We calculated change in volume per atom and substitution energy for 19 point defects in crystals that contain barium with r2SCAN in VASP, and the results are collected in the table below.

```
crystal     crystal structure                      defect  change in volume (%)  substitution energy (eV)
BaH2                     Pnma  Sc-doped, cell of 24 atoms                -7.651                       1.2
BaBr2                    Pnma  Se-doped, cell of 24 atoms                 0.156                       2.6
Ba2ZrSnO6              P4/mmm  Nb-doped, cell of 40 atoms                 0.284                       2.9
BaPd2             cubic Laves  Ag-doped, cell of 24 atoms                 0.897                       0.8
Ba3Si4               P4_2/mnm  La-doped, cell of 28 atoms                -2.858                      -0.5
BaYAgTe3                 Cmcm  Sr-doped, cell of 36 atoms                -0.761                       0.5
BaSrZrGeO6              F-43m   K-doped, cell of 40 atoms                -0.524                       4.6
BaPtSi3                  I4mm  La-doped, cell of 25 atoms                -1.529                      -1.2
BaSi6N8O                 Imm2  Al-doped, cell of 32 atoms                 1.589                       1.6
BaSi2                  P4_332  La-doped, cell of 24 atoms                -1.587                       0.0
BaRh2             cubic Laves  La-doped, cell of 24 atoms                -0.696                      -2.0
BaTiO3                   Amm2  Lu-doped, cell of 40 atoms                -2.193                       0.4
BaMg2P2                 P-3m1  Cu-doped, cell of 30 atoms                -1.456                       2.4
BaZnSbF                P4/nmm  In-doped, cell of 32 atoms                 1.556                       0.3
Ba2ZrHfO6              P4/mmm  Sn-doped, cell of 40 atoms                -0.260                       6.1
Ba4Bi3                  I-43d  Sb-doped, cell of 28 atoms                -0.398                      -0.3
Ba2HfO4                I4/mmm   V-doped, cell of 35 atoms                -1.807                       3.6
BaCd11               I4_1/amd  Hg-doped, cell of 24 atoms                 0.262                       0.1
BaAgBi               P6_3/mmc   K-doped, cell of 24 atoms                 0.124                       1.6
```

- The highest substitution energy in the table belongs to Sn-doped Ba2ZrHfO6, at 6.1 eV, and the lowest to La-doped BaRh2, at -2.0 eV.
- There is no obvious pattern connecting change in volume per atom with substitution energy in the table.
- Taking the 3 crystals that contain zirconium as one group, their mean substitution energy is 4.5 eV, while the rest of the table averages 0.7 eV.

Quick note on the defects: they are neutral, and the energies assume exchange of atoms with the pure elements.